**Density, Debye temperature and volume per atom across crystals that contain lead**

For 12 crystals that contain lead, we calculated the density, Debye temperature and volume per atom. The calculations used CHGNet 0.3.0 and were carried out in the chgnet package. No calculation was needed for the mean atomic mass. The chemical formula fixes it.

```
crystal	structure	density (g/cm³)	elastic Debye temperature (K)	mean atomic mass (u)	volume per atom (Å³)
Ca3PbO	Pm-3m	4.87	231.58	68.7	23.422
WSi3Pb3O12	R3	5.51	156.46	56.9	17.147
Sr3PbO	Pm-3m	5.68	186.09	97.2	28.423
SrMgMoPbO6	I-4	6.54	331.43	51.1	12.976
PbZrO3	cubic perovskite	7.70	316.15	69.3	14.934
Pb3Te2Se	P-3m1	7.86	65.55	159.3	33.667
LiPb	CsCl type	7.88	87.42	107.1	22.553
PbSe	rock salt	7.91	79.54	143.1	30.045
Pb4TeSe3	Pm-3m	7.92	69.70	149.2	31.266
HfPbO3	cubic perovskite	10.05	336.22	86.7	14.335
LaPb3	Cu3Au type	10.22	110.63	190.1	30.902
Pt3Pb	Cu3Au type	18.64	138.46	198.1	17.646
```

- At the top of the Debye temperature scale sits HfPbO3, with 336.22 K. At the bottom sits Pb3Te2Se, with 65.55 K.
- The volume per atom and the Debye temperature mostly pull in opposite directions. A larger volume per atom usually comes with a lower Debye temperature.
- The tendency does not hold for Ca3PbO and WSi3Pb3O12. Of the two, Ca3PbO has the larger volume per atom, at 23.422 Å³ compared with 17.147 Å³. But its Debye temperature of 231.58 K is higher than the 156.46 K of WSi3Pb3O12.
- Among the crystals, 6 contain oxygen. Their mean Debye temperature is 259.66 K, compared with 91.88 K for the others.